The following table holds calculated values. It gives the density and lattice parameter a for 7 crystals of space group P4/mmm that contain gallium. The calculations used WC in GPAW 26.7.0. The mean atomic mass is not a result of the calculations. It follows from the formula of each crystal.

```json
[
  {"crystal": "ScGaN2", "density (g/cm³)": 5.647, "a (Å)": 3.09, "mean atomic mass (u)": 35.67},
  {"crystal": "BaZrGa2O6", "density (g/cm³)": 6.683, "a (Å)": 3.85, "mean atomic mass (u)": 46.40},
  {"crystal": "TiGa", "density (g/cm³)": 6.410, "a (Å)": 2.79, "mean atomic mass (u)": 58.80},
  {"crystal": "GaAlAs2", "density (g/cm³)": 5.505, "a (Å)": 3.75, "mean atomic mass (u)": 61.64},
  {"crystal": "ZrGa5Co", "density (g/cm³)": 7.486, "a (Å)": 4.09, "mean atomic mass (u)": 71.25},
  {"crystal": "Ga2SbP", "density (g/cm³)": 6.002, "a (Å)": 3.86, "mean atomic mass (u)": 73.05},
  {"crystal": "LuGa5Co", "density (g/cm³)": 8.477, "a (Å)": 4.14, "mean atomic mass (u)": 83.22}
]
```

LuGa5Co has the largest lattice parameter a in the table, at 4.14 Å. TiGa has the smallest, at 2.79 Å. In most cases, the crystal with the larger lattice parameter a also has the higher mean atomic mass. Compare ScGaN2 with TiGa. The lattice parameter a is larger for ScGaN2 (3.09 Å against 2.79 Å). The mean atomic mass is lower for ScGaN2 (35.67 u against 58.80 u). This runs against the tendency. The lattice parameter a is almost equal for BaZrGa2O6 (3.85 Å) and Ga2SbP (3.86 Å). The mean atomic mass is not. It is 46.40 u for BaZrGa2O6 and 73.05 u for Ga2SbP.